**Calculated volume per atom and elastic constant C12 of crystals that contain aluminium**

For 8 crystals that contain aluminium we compute the volume per atom and elastic constant C12 with rev-vdW-DF2 in CP2K. The table gives the values.

| crystal | structure | volume per atom (Å³) | C12 (GPa) |
|---|---|---|---|
| Al3Rh | Cu3Au type | 14.50 | 103 |
| AlAs | zinc blende | 23.49 | 49 |
| LuAl3 | Cu3Au type | 18.16 | 38 |
| LuAl2 | cubic Laves | 19.03 | 36 |
| AlGaSbAs | R3m | 27.03 | 32 |
| CaAl2 | cubic Laves | 21.36 | 26 |
| BaAl2 | cubic Laves | 26.00 | 23 |
| BaAl2Te4 | I422 | 35.69 | 18 |

Sorting by elastic constant C12, we find that the volume per atom mostly falls as the elastic constant C12 rises. A comparison of AlAs and LuAl2 runs against this tendency. AlAs has the higher elastic constant C12 of the two (49 GPa against 36 GPa), while its volume per atom (23.49 Å³) is larger than that of LuAl2 (19.03 Å³). The volume per atom spans from 14.50 Å³ for Al3Rh to 35.69 Å³ for BaAl2Te4.